Summary of maximum atomic spin moment and band gap on the k-point mesh across crystals that contain nickel

The table lists maximum atomic spin moment and band gap on the k-point mesh for 10 crystals that contain nickel, calculated with r2SCAN in VASP. These calculations use structures previously relaxed with PBE+U. Zero stands for any gap under 0.1 eV. The mean atomic mass follows directly from the formula and is not a calculated value.

| crystal | structure | max. spin moment of an atom (μB) | mean atomic mass (u) | gap on the k-point mesh (eV) |
|---|---|---|---|---|
| LuNiF6 | P4_2/mcm | 2.2 | 43.5 | 0.54 |
| ScNiO3 | Pnma | 1.8 | 30.3 | 0.00 |
| Cs4Ni2O5 | C2/c | 1.8 | 66.3 | 1.32 |
| LiNiPO4 | Pnma | 1.7 | 22.9 | 2.86 |
| NiS2O5 | C2/c | 1.7 | 25.4 | 2.42 |
| SrNi3Sn4O12 | Im-3 | 1.7 | 46.5 | 1.20 |
| Ni3As2O8 | Cmce | 1.7 | 34.9 | 2.27 |
| Ni4GeO7 | P6_3 | 1.6 | 34.9 | 0.98 |
| RbK3Ni2O4 | Cccm | 1.5 | 38.4 | 0.32 |
| TlNiO3 | Pnma | 1.0 | 62.2 | 0.00 |

The maximum atomic spin moment is largest for LuNiF6 and smallest for TlNiO3, at 2.2 μB and 1.0 μB. The maximum atomic spin moment and the band gap on the k-point mesh show no clear relation in this table.